**Crystals that contain silicon: volumes per atom**

For 6 crystals that contain silicon, volumes per atom were computed with RPBE, using GPAW, and are collected below. The column for mean atomic mass is fixed by each formula and was not calculated.

| crystal | structure | volume per atom (Å³) | mean atomic mass (u) |
|---|---|---|---|
| SiGe2Sn | P-4m2 | 26.387 | 73 |
| SiC | rock salt | 8.523 | 20 |
| HfSiC2 | P3m1 | 13.592 | 58 |
| SiGe | P-3m1 | 22.565 | 50 |
| Mg3SiGe2N6 | P31m | 12.227 | 28 |
| Ru4Si3Pb | R3 | 15.153 | 87 |

Of all entries, SiGe2Sn comes out with the largest volume per atom (26.387 Å³) and SiC with the smallest volume per atom (8.523 Å³). Set side by side, mean atomic mass and volume per atom mostly move in the same direction, a higher mean atomic mass going with a larger volume per atom. Compared with SiGe, HfSiC2 has a higher mean atomic mass, 58 u against 50 u, and nevertheless a smaller volume per atom, 13.592 Å³ against 22.565 Å³. The 3 crystals that contain germanium have a mean volume per atom of 20.393 Å³, against 12.423 Å³ for the rest.

Usually RPBE slightly overestimates volumes compared with measurement, so the densities come out slightly low.